**Table of minimum direct gaps for crystals that contain carbon**

The table lists the minimum direct gaps of 9 crystals that contain carbon, calculated with AM05 in Elk 10.4.9. Before these calculations, all structures had been relaxed with PBEsol. The mean atomic mass is not a calculated result. It follows from the chemical formula.

```
crystal            minimum direct gap (eV)  mean atomic mass (u)
HfC (zinc blende)                    0.195                 95.25
SnC (P3m1)                           0.913                 65.36
SnC (P6_3mc)                         0.964                 65.36
SnC (zinc blende)                    0.866                 65.36
Ge3C5 (P-43m)                        1.636                 34.74
Cu2CN2 (I4/mmm)                      1.401                 33.42
TiSiC2 (P3m1)                        1.317                 24.99
SiC (P6_3mc)                         3.033                 20.05
SiC (P3m1)                           2.760                 20.05
```

Most crystals with a larger minimum direct gap show a lower mean atomic mass. Compare Ge3C5 and TiSiC2. The minimum direct gap is 1.636 eV for Ge3C5 and 1.317 eV for TiSiC2, and the mean atomic mass is 34.74 u for Ge3C5 and 24.99 u for TiSiC2. The crystal with the larger minimum direct gap thus has the higher mean atomic mass, against the tendency.